A table of distance to the site's neighbours, change in volume per atom and substitution energy for potassium-doped crystals

For 8 potassium-doped crystals, the distance to the site's neighbours, change in volume per atom and substitution energy were calculated with PBEsol using the unnamed code, and the results are given below.

| crystal | crystal structure | defect | mean distance to neighbours (Å) | change in volume (%) | substitution energy (eV) |
|---|---|---|---|---|---|
| CsMn2P2 | I4/mmm | K-doped, cell of 25 atoms | 3.7715 | -1.535 | 0.20 |
| Ca5P8 | C2/m | K-doped, cell of 26 atoms | 3.1369 | 1.823 | 2.76 |
| CsAgF3 | I4/mcm | K-doped, cell of 30 atoms | 3.0550 | -1.533 | 0.21 |
| BaSrTi2O6 | Cm | K-doped, cell of 40 atoms | 2.8301 | -0.730 | 4.30 |
| SrMoO4 | I4_1/a | K-doped, cell of 48 atoms | 2.6855 | 1.066 | 5.43 |
| SrRuO3 | Imma | K-doped, cell of 30 atoms | 2.6512 | -0.410 | 2.98 |
| SrO2 | Cmcm | K-doped, cell of 36 atoms | 2.6437 | 1.258 | 3.66 |
| MoP | WC type | K-doped, cell of 36 atoms | 2.5991 | 2.679 | 5.41 |

The substitution energy and the distance to the site's neighbours tend to move in opposite directions: a higher substitution energy usually goes with a smaller distance to the site's neighbours. K-doped BaSrTi2O6 goes against this tendency: its substitution energy is higher than that of K-doped SrRuO3 (4.30 eV against 2.98 eV), yet its distance to the site's neighbours is larger (2.8301 Å against 2.6512 Å). The largest distance to the site's neighbours belongs to K-doped CsMn2P2, at 3.7715 Å, while K-doped MoP has the smallest, at 2.5991 Å. Only neutral defects are considered, and each energy assumes that atoms are exchanged with the pure elements.